The following table presents the mean nearest-neighbour distance, minimum direct gap, electron affinity and surface energy of 18 films with (110) faces that contain selenium, as calculated with PBEsol using VASP.

```
crystal        crystal structure    film  mean nearest-neighbour distance (Å)  minimum direct gap (eV)  electron affinity (eV)  surface energy (J/m²)
Sn4PbSe5(110)             I4/mmm  12.0 Å                                 2.80                      0.4                    3.70                   0.16
HgSe(110)            zinc blende  10.9 Å                                 2.62                      0.3                    4.94                   0.21
Pb4Se3S(110)              P4/mmm  15.1 Å                                 2.89                      0.6                    3.84                   0.26
SrMgSe2(110)              P4/mmm   8.9 Å                                 2.79                      0.9                    3.60                   0.28
InAgSe2(110)               I-42d  12.9 Å                                 2.57                      0.8                    4.78                   0.33
GaAgSe2(110)               I-42d   8.4 Å                                 2.42                      1.4                    4.27                   0.33
In2Se3(110)                 Imm2   3.9 Å                                 2.51                      1.9                    3.98                   0.33
CdSe(110)            zinc blende  10.8 Å                                 2.60                      1.2                    4.46                   0.34
TlCuSe2(110)               I-42d   8.3 Å                                 2.41                      0.2                    4.74                   0.35
GaCuSe2(110)               I-42d   3.9 Å                                 2.34                      1.9                    3.74                   0.37
AlAgSe2(110)               I-42d   6.3 Å                                 2.41                      1.4                    4.56                   0.38
AlCuSe2(110)               I-42d   3.9 Å                                 2.34                      2.5                    3.39                   0.39
InCuSe2(110)               I-42d   8.2 Å                                 2.40                      0.7                    4.38                   0.41
Mg2SeS(110)               P4/mmm  13.3 Å                                 2.60                      2.2                    3.19                   0.41
ZnSe(110)            zinc blende  10.1 Å                                 2.40                      1.8                    3.88                   0.42
MgCdSe2(110)               I-42d  10.6 Å                                 2.55                      1.9                    4.07                   0.42
MgSe(110)            zinc blende  10.5 Å                                 2.53                      2.7                    3.54                   0.51
BeSe(110)            zinc blende   7.3 Å                                 2.17                      3.0                    3.60                   0.62
```

The highest surface energy in the table belongs to BeSe(110), with 0.62 J/m². The lowest surface energy is that of Sn4PbSe5(110), with 0.16 J/m². In general, the surface energy tends to be higher where the minimum direct gap is larger. In2Se3(110) and InCuSe2(110) do not follow the tendency. The minimum direct gap is 1.9 eV for In2Se3(110) and 0.7 eV for InCuSe2(110), so larger for In2Se3(110), while the surface energy of In2Se3(110) (0.33 J/m²) is lower than that of InCuSe2(110) (0.41 J/m²).